## Point defects in crystals that contain tungsten: density of states near the Fermi level and defect formation energy

Density of states near the Fermi level and defect formation energy were calculated for 13 point defects in crystals that contain tungsten with PBE in VASP and are collected below.

```
crystal,crystal structure,defect,DOS within 0.4 eV of the Fermi level (states/eV per atom),defect formation energy (eV)
AlWBi,I4mm,"Al vacancy, cell of 26 atoms",0.47,0.927
Ir2RuWO8,Cmmm,"Ir vacancy, cell of 23 atoms",0.39,0.530
RuWN2,P3m1,"W vacancy (site 1 of 2), cell of 31 atoms",0.57,-0.559
WMo,Cmmm,"Mo vacancy, cell of 31 atoms",0.56,3.047
TiW,CsCl type,"Ti vacancy, cell of 31 atoms",1.09,2.127
TaW3N4,Amm2,"C interstitial, cell of 25 atoms",0.38,3.741
TaW2Mo2N5,P-6m2,"N vacancy (next to 6 W), cell of 39 atoms",0.45,-0.218
TiAl4W,Amm2,"W-on-Ti antisite, cell of 36 atoms",0.60,1.521
Ru6WMo,P-6m2,"W-on-Ru antisite (site 2 of 2), cell of 24 atoms",0.92,0.433
TaWSi4,C2/m,"W vacancy, cell of 35 atoms",0.29,3.727
TiW7,P2/m,"Ti-on-W antisite (site 2 of 4), cell of 32 atoms",0.55,0.012
CuW,P4/mmm,"W vacancy, cell of 31 atoms",0.76,2.261
WN,WC type,"W vacancy, cell of 35 atoms",0.44,-3.123
```

The highest defect formation energy belongs to the C interstitial in TaW3N4 (3.741 eV) and the lowest to the W vacancy in WN (−3.123 eV). The table gives no clear link between density of states near the Fermi level and defect formation energy. The density of states near the Fermi level of the W vacancy in RuWN2 (0.57 states/eV per atom) is close to that of the Mo vacancy in WMo (0.56 states/eV per atom), but their defect formation energy values are −0.559 eV and 3.047 eV. Mean defect formation energy: 2.417 eV for the 3 crystals that contain tantalum, 0.718 eV for the others.